**Crystals that contain oxygen compared by maximum atomic spin moment, formation energy and volume per atom**

Below are 7 crystals that contain oxygen with their maximum atomic spin moment, formation energy and volume per atom, as calculated using the unnamed plane-wave code with r2SCAN+rVV10.

| crystal | structure | max. spin moment of an atom (μB) | formation energy (eV/atom) | volume per atom (Å³) |
|---|---|---|---|---|
| La2MgMnO6 | R-3 | 2.59 | −3.2731 | 11.525 |
| La2MnCdO6 | R-3 | 2.63 | −2.8495 | 12.759 |
| Sr3Fe2CuO6 | P4/mmm | 3.25 | −2.1841 | 13.403 |
| TiNi4SiO8 | F-43m | 1.63 | −2.0683 | 9.718 |
| MnFeC2O6 | R-3 | 4.25 | −1.6188 | 9.787 |
| Ir3WO8 | Immm | 0.37 | −1.2930 | 10.777 |
| CoAuH4O4 | P-1 | 1.88 | −0.8670 | 9.483 |

As a general tendency, a larger volume per atom goes with a lower formation energy in this table. Compare Sr3Fe2CuO6 with La2MgMnO6. The volume per atom of Sr3Fe2CuO6 is larger (13.403 Å³ against 11.525 Å³), yet its formation energy (−2.1841 eV/atom) is higher than that of La2MgMnO6 (−3.2731 eV/atom).

Ir3WO8 and TiNi4SiO8 form a further exception. Ir3WO8 has the larger volume per atom (10.777 Å³ against 9.718 Å³), yet its formation energy (−1.2930 eV/atom) is higher than that of TiNi4SiO8 (−2.0683 eV/atom). Of all entries, Sr3Fe2CuO6 has the largest volume per atom at 13.403 Å³, while CoAuH4O4 has the smallest at 9.483 Å³.